**Calculated change in volume per atom, distance to the site's neighbours and gap between filled and empty levels for palladium-doped crystals**

The data cover 11 palladium-doped crystals. For each one the table gives the change in volume per atom, distance to the site's neighbours and gap between filled and empty levels. We calculated them with r2SCAN, using VASP.

| crystal | crystal structure | defect | change in volume (%) | mean distance to neighbours (Å) | gap between filled and empty levels (eV) |
|---|---|---|---|---|---|
| IrSi | P2_13 | Pd-doped, cell of 32 atoms | 0.234 | 2.75 | 0.00 |
| K2PtCl4 | P4/mmm | Pd-doped, cell of 28 atoms | 0.026 | 2.32 | 1.67 |
| HfSn3O8 | Pmmm | Pd-doped, cell of 24 atoms | −1.520 | 2.02 | 1.24 |
| Ba6Ni5O15 | R32 | Pd-doped, cell of 26 atoms | 2.127 | 2.01 | 0.70 |
| Cu2ZnSnSe4 | I-4 | Pd-doped, cell of 32 atoms | −1.859 | 2.46 | 0.00 |
| PtAs2 | Pa-3 | Pd-doped, cell of 24 atoms | 0.095 | 2.51 | 0.09 |
| PbTe | rock salt | Pd-doped, cell of 32 atoms | −2.577 | 2.95 | 0.00 |
| IrSb3 | Im-3 | Pd-doped, cell of 32 atoms | 0.912 | 2.67 | 0.00 |
| Ga2CuAgSe4 | I-4 | Pd-doped, cell of 32 atoms | 0.891 | 2.51 | 0.08 |
| PtS | P4_2/mmc | Pd-doped, cell of 32 atoms | 0.059 | 2.33 | 0.60 |
| TiGeO4 | Cmmm | Pd-doped, cell of 24 atoms | 1.615 | 1.98 | 1.23 |

- For the 3 crystals that contain oxygen, the gap between filled and empty levels averages 1.06 eV. For the remaining crystals it averages 0.30 eV.
- Sorting by gap between filled and empty levels roughly reverses the order by distance to the site's neighbours. Crystals with a larger gap between filled and empty levels mostly have a smaller distance to the site's neighbours.
- Compare Pd-doped K2PtCl4 and Pd-doped Ba6Ni5O15. Pd-doped K2PtCl4 has the larger gap between filled and empty levels, 1.67 eV against 0.70 eV. But its distance to the site's neighbours is larger, 2.32 Å against 2.01 Å.